Listed below are the lattice parameter c and minimum direct gap of 8 crystals of space group R3 that contain oxygen, as calculated using r2SCAN+D3(BJ)-ATM and the unnamed code.

<table>
<tr><th>crystal</th><th>c (Å)</th><th>minimum direct gap (eV)</th></tr>
<tr><td>Ti2AlCuO6</td><td>13.4297</td><td>1.13</td></tr>
<tr><td>YAlGaInO6</td><td>13.2204</td><td>3.61</td></tr>
<tr><td>Sc3GaO6</td><td>14.7077</td><td>4.88</td></tr>
<tr><td>LaLuSc2O6</td><td>14.2377</td><td>4.91</td></tr>
<tr><td>Zn2SiSnO6</td><td>13.2160</td><td>2.92</td></tr>
<tr><td>HfZn2SiO6</td><td>13.4585</td><td>4.22</td></tr>
<tr><td>LaSc2BiO6</td><td>14.1360</td><td>3.41</td></tr>
<tr><td>YGa3O6</td><td>13.6521</td><td>3.93</td></tr>
</table>

The lattice parameter c ranges from 13.2160 Å for Zn2SiSnO6 to 14.7077 Å for Sc3GaO6. In general, a larger minimum direct gap is accompanied by a larger lattice parameter c. One departure from the trend involves HfZn2SiO6 and LaSc2BiO6: HfZn2SiO6 has the larger minimum direct gap of the two (4.22 eV versus 3.41 eV) but the smaller lattice parameter c (13.4585 Å versus 14.1360 Å). The mean lattice parameter c is 14.3605 Å for the 3 crystals that contain scandium and 13.3953 Å for the rest of the set.